## Results for crystals that contain oxygen: minimum direct gap, formation energy, volume per atom and density

The table lists the minimum direct gap, formation energy, volume per atom and density of 10 crystals that contain oxygen. All values were calculated with rSCAN in VASP.

<table>
<tr><th>crystal</th><th>minimum direct gap (eV)</th><th>formation energy (eV/atom)</th><th>volume per atom (Å³)</th><th>density (g/cm³)</th></tr>
<tr><td>CdO2 (Pa-3)</td><td>1.9</td><td>-0.7007</td><td>12.557</td><td>6.366</td></tr>
<tr><td>SnPbBi2O6 (R-3)</td><td>2.1</td><td>-1.4104</td><td>16.290</td><td>8.561</td></tr>
<tr><td>SnO2 (rutile)</td><td>1.7</td><td>-1.9717</td><td>12.032</td><td>6.933</td></tr>
<tr><td>Ti2N2O (Cmc2_1)</td><td>2.4</td><td>-2.0551</td><td>16.428</td><td>2.825</td></tr>
<tr><td>Zr2SnPb3O9 (Amm2)</td><td>3.4</td><td>-2.3925</td><td>14.360</td><td>8.223</td></tr>
<tr><td>Ba4PbO5 (I4/m)</td><td>2.9</td><td>-2.4779</td><td>20.363</td><td>6.821</td></tr>
<tr><td>Sc2SnPbO6 (R-3)</td><td>3.8</td><td>-2.6288</td><td>14.127</td><td>6.016</td></tr>
<tr><td>ScTaO4 (Cmmm)</td><td>3.1</td><td>-3.4775</td><td>11.891</td><td>6.747</td></tr>
<tr><td>Zr2TiO6 (P-3m1)</td><td>2.4</td><td>-3.5291</td><td>10.377</td><td>5.802</td></tr>
<tr><td>BaSrHf2O6 (Fm-3m)</td><td>4.3</td><td>-3.7417</td><td>14.092</td><td>7.988</td></tr>
</table>

The formation energy and the minimum direct gap tend to move in opposite directions. This holds for most entries. Zr2SnPb3O9 does not fit this pattern when set beside Zr2TiO6. Its formation energy is higher, -2.3925 eV/atom against -3.5291 eV/atom. Its minimum direct gap is larger, 3.4 eV against 2.4 eV. The largest minimum direct gap in the table belongs to BaSrHf2O6, with 4.3 eV. The smallest belongs to SnO2, with 1.7 eV.